## The substitution energy, distance to the site's neighbours and change in volume per atom of mercury-doped crystals

Calculations with PET-OMat-S in UPET 0.3.1 supplied the substitution energy, distance to the site's neighbours and change in volume per atom of the 13 mercury-doped crystals shown in the table.

```
crystal     crystal structure                      defect  substitution energy (eV)  mean distance to neighbours (Å)  change in volume (%)
GaInN2                   P3m1  Hg-doped, cell of 36 atoms                     3.008                             2.26                 0.512
Sc5In2N7                 Immm  Hg-doped, cell of 28 atoms                     2.940                             2.43                 1.026
Ga2S3                      Cc  Hg-doped, cell of 40 atoms                     2.089                             2.57                 1.227
AlInAsP                  Pmm2  Hg-doped, cell of 32 atoms                     1.700                             2.62                 1.496
InPt5As                P4/mmm  Hg-doped, cell of 28 atoms                     1.658                             2.90                 0.169
AlGa2InP4               P-42m  Hg-doped, cell of 32 atoms                     1.549                             2.56                 1.356
Cu6PtAs                 Fm-3m  Hg-doped, cell of 32 atoms                     1.405                             2.70                 1.611
GaAs              zinc blende  Hg-doped, cell of 32 atoms                     1.284                             2.62                 1.245
Al2In3AsP4                 Cm  Hg-doped, cell of 30 atoms                     1.151                             2.59                -0.048
AlSb              zinc blende  Hg-doped, cell of 54 atoms                     0.824                             2.79                 0.663
CdTe              zinc blende  Hg-doped, cell of 32 atoms                     0.632                             2.88                 0.098
Zn2Al5                   C2/m  Hg-doped, cell of 35 atoms                     0.469                             2.92                 1.657
MgCu2GeTe4              I-42m  Hg-doped, cell of 40 atoms                     0.309                             2.86                 2.100
```

No consistent trend connects the substitution energy with the change in volume per atom in this table. The change in volume per atom is largest for Hg-doped MgCu2GeTe4, with 2.100 %, and smallest for Hg-doped Al2In3AsP4, with -0.048 %.

All defects are treated as neutral. Their energies are given for exchange of atoms with the pure elements.